Crystals of two elements: minimum direct gaps

Calculations with LDA in SIESTA gave minimum direct gaps for 10 crystals of two elements. The results are listed below. These calculations start from structures relaxed with another method, r2SCAN. The mean atomic mass comes from the formula, not from the calculations.

| crystal | structure | mean atomic mass (u) | minimum direct gap (eV) |
|---|---|---|---|
| ZrS2 | Pca2_1 | 51.8 | 1.0 |
| SnO2 | I4/mmm | 50.2 | 1.4 |
| Si5Ge3 | Cmm2 | 44.8 | 0.4 |
| Nb2O5 | Pmmn | 38.0 | 2.8 |
| GeO2 | I4/mmm | 34.9 | 2.7 |
| TiO2 | rutile | 26.6 | 1.7 |
| Mg2Si | antifluorite | 25.6 | 1.9 |
| SiC | P6_3mc | 20.0 | 3.3 |
| SiO2 | I4/mmm | 20.0 | 6.2 |
| BN | zinc blende | 12.4 | 8.8 |

BN has the largest minimum direct gap in the table, 8.8 eV. The smallest minimum direct gap belongs to Si5Ge3, with 0.4 eV. Sorted by minimum direct gap, the crystals show a mostly falling mean atomic mass. A crystal with a larger minimum direct gap usually has a lower mean atomic mass. Nb2O5 and TiO2 break the trend. The minimum direct gap is larger for Nb2O5 (2.8 eV) than for TiO2 (1.7 eV). The mean atomic mass is higher for Nb2O5 (38.0 u) than for TiO2 (26.6 u).